Data on formation energy and volume per atom for crystals that contain carbon

The table lists the formation energy and volume per atom of 10 crystals that contain carbon, calculated with SevenNet-l3i5 in SevenNet.

```
crystal      structure  formation energy (eV/atom)  volume per atom (Å³)
GePb2C              Cm                       0.940                25.940
TaGeSnC           P3m1                       0.603                19.371
HgSnCO             R3m                       0.113                17.271
Au2BC2          I4/mmm                       1.198                14.116
TiC        zinc blende                      −0.163                13.243
Hf2Ta3WC6           C2                      −0.662                11.548
Nb2WCN2          P-6m2                      −0.441                11.141
InCuC2O6           R-3                      −1.235                10.718
TiMoC2            Pmm2                      −0.273                10.258
BC2O              Pmm2                      −0.290                 9.587
```

In most cases, the volume per atom is larger where the formation energy is higher. The trend does not hold for TiMoC2 and Hf2Ta3WC6. Although the formation energy of TiMoC2 is higher (−0.273 eV/atom versus −0.662 eV/atom), its volume per atom, 10.258 Å³, is smaller than that of Hf2Ta3WC6, 11.548 Å³. Au2BC2 and TaGeSnC break the trend as well: the formation energy of Au2BC2 is higher (1.198 eV/atom against 0.603 eV/atom), while its volume per atom is smaller (14.116 Å³ against 19.371 Å³). For the 3 crystals that contain oxygen, the formation energy averages −0.471 eV/atom, compared with 0.172 eV/atom for the rest. Among these crystals, the formation energy of Au2BC2 is highest, at 1.198 eV/atom. That of InCuC2O6 is lowest, at −1.235 eV/atom. Not all of these crystals are known to be synthesisable, and calculations alone cannot settle the question. Some exist only on paper.